# Distance to the site's neighbours and change in volume per atom across point defects in crystals that contain phosphorus

Below are 13 point defects in crystals that contain phosphorus. The distance to the site's neighbours and change in volume per atom shown for them are r2SCAN results from VASP 6.6.1.

\begin{tabular}{lrrrr}
\hline
crystal & crystal structure & defect & mean distance to neighbours (Å) & change in volume (\%) \\
\hline
Al2Ga2As3P & P-4m2 & Se-doped, cell of 32 atoms & 2.55 & 0.99 \\
PtSn3P2 & P1 & 25\% Ge & 2.59 & 1.56 \\
ScPO4 & I4\_1/amd & Si-doped, cell of 36 atoms & 1.62 & 0.96 \\
CdSiP2 & I-42d & W-doped, cell of 32 atoms & 2.36 & -1.18 \\
AlGa2AsP2 & P3m1 & Ge-doped, cell of 24 atoms & 2.44 & 0.26 \\
SrSnP & P4/nmm & 25\% Sb & 2.45 & 0.13 \\
ZnGaPS & R3m & As-doped, cell of 28 atoms & 2.39 & 0.86 \\
Ta3Nb2VAs3P3 & C2 & 16.7\% Ge & 2.60 & 0.12 \\
AlGa6As5P2 & R3m & 16.7\% Se & 2.57 & 1.38 \\
In6PN5 & Cm & Pb-doped, cell of 36 atoms & 2.36 & 1.16 \\
YPO4 & I4\_1/amd & Ge-doped, cell of 36 atoms & 1.74 & 2.40 \\
LaFe4P12 & Im-3 & 25\% Al & 2.47 & 5.01 \\
TaP & I4\_1md & Nb-doped, cell of 36 atoms & 2.53 & 0.07 \\
\hline
\end{tabular}

Does the change in volume per atom follow the distance to the site's neighbours? In this table, not in any clear way. The distance to the site's neighbours of Ge-doped AlGa2AsP2 is 2.44 Å. That of LaFe4P12 with 25% Al is 2.47 Å, nearly the same. But their change in volume per atom values, 0.26 % and 5.01 %, are clearly apart.